**Crystals that contain gold: density and volume per atom**

Here we compare 8 crystals that contain gold. We calculate their density and volume per atom with r2SCAN, using VASP 6.6.1. We obtain the mean atomic mass from the formula alone, not from the calculations.

| crystal | mean atomic mass (u) | density (g/cm³) | volume per atom (Å³) |
|---|---|---|---|
| In3Au12Sb (Fmm2) | 176.9 | 15.68 | 18.729 |
| InAu9Sn2 (P2) | 177.1 | 15.56 | 18.898 |
| Au2Ge (I4_1/amd) | 155.5 | 13.13 | 19.667 |
| InAuSn2 (P-6m2) | 137.3 | 8.78 | 25.960 |
| Ba2AuN (R3m) | 121.4 | 7.18 | 28.073 |
| BaAu2 (P6/mmm) | 177.1 | 10.41 | 28.239 |
| SrAuBi (P6_3/mmc) | 164.5 | 9.09 | 30.050 |
| AuTeI (P2_1/c) | 150.5 | 7.12 | 35.100 |

On the whole, the crystals with the higher density have the smaller volume per atom. The tendency fails for BaAu2 against InAuSn2: the density of BaAu2 is higher (10.41 g/cm³ versus 8.78 g/cm³), and still its volume per atom is larger (28.239 Å³ versus 25.960 Å³). The mean atomic mass explains the result. For BaAu2 it is 177.1 u, for InAuSn2 only 137.3 u. Since density is this mass divided by the volume per atom, BaAu2 ends up denser even though each of its atoms occupies more space. We find the highest density for In3Au12Sb, at 15.68 g/cm³, and the lowest density for AuTeI, at 7.12 g/cm³. On average, the density is 13.34 g/cm³ for the 3 crystals that contain indium and 9.39 g/cm³ for the others. A similar density does not guarantee a similar volume per atom: Ba2AuN and AuTeI give 7.18 g/cm³ and 7.12 g/cm³, but 28.073 Å³ and 35.100 Å³.